### Calculated formation energy and maximum atomic spin moment for crystals of two elements

Listed below are 10 crystals of two elements together with their formation energy and maximum atomic spin moment, each obtained from a PBEsol calculation in GPAW 26.7.0.

```
crystal,formation energy (eV/atom),max. spin moment of an atom (μB)
MnPt7 (Cmmm),-0.1434,3.52
MnAs (rock salt),0.0044,3.36
Fe2Pd (C2/m),0.1046,2.15
Co3Ag (P-6m2),0.2573,1.68
Co5Ni4 (I4/mmm),-0.0057,1.67
Co5Cu3 (Fmm2),0.1468,1.64
AlFe2 (cubic Laves),-0.1174,1.57
Fe2Ni (C2/m),0.0519,1.54
Fe3C4 (Fd-3m),1.1442,1.32
VSi3 (Pm-3n),-0.0513,1.00
```

No clear relationship between the formation energy and the maximum atomic spin moment emerges from this table. At 3.52 μB, the maximum atomic spin moment of MnPt7 exceeds that of every other entry, and at 1.00 μB, the maximum atomic spin moment of VSi3 is below all the rest.